Listed below are 6 point defects in crystals that contain nitrogen. For each, the maximum atomic spin moment and maximum gap near the Fermi level were obtained by calculation with PBE+D3 in Quantum ESPRESSO 7.5. The geometries on which these values rest were obtained by relaxation with PBEsol.

```
crystal	crystal structure	defect	max. spin moment of an atom (μB)	max. gap near the Fermi level (eV)
Al3NO3	R-3m	N vacancy, cell of 55 atoms	0.088	2.74
Si3N4	P6_3/m	N interstitial, cell of 29 atoms	0.200	2.05
Si2GeN4	P2_1/m	O-doped, cell of 28 atoms	0.123	1.93
Si2N2O	Cmc2_1	Cu interstitial, cell of 31 atoms	0.191	1.79
GaAlN2	Cm	Ga vacancy (site 1 of 3), cell of 23 atoms	0.530	1.57
Li2SnN2	P-3m1	N interstitial, cell of 31 atoms	0.217	0.55
```

Crystals with a larger maximum atomic spin moment tend to have a smaller maximum gap near the Fermi level. An exception is the N interstitial in Si3N4 compared with O-doped Si2GeN4. Although the N interstitial in Si3N4 has the larger maximum atomic spin moment, 0.200 μB against 0.123 μB, its maximum gap near the Fermi level of 2.05 eV is larger than the 1.93 eV of O-doped Si2GeN4. The largest maximum atomic spin moment in the table belongs to the Ga vacancy in GaAlN2, with 0.530 μB, and the smallest to the N vacancy in Al3NO3, with 0.088 μB.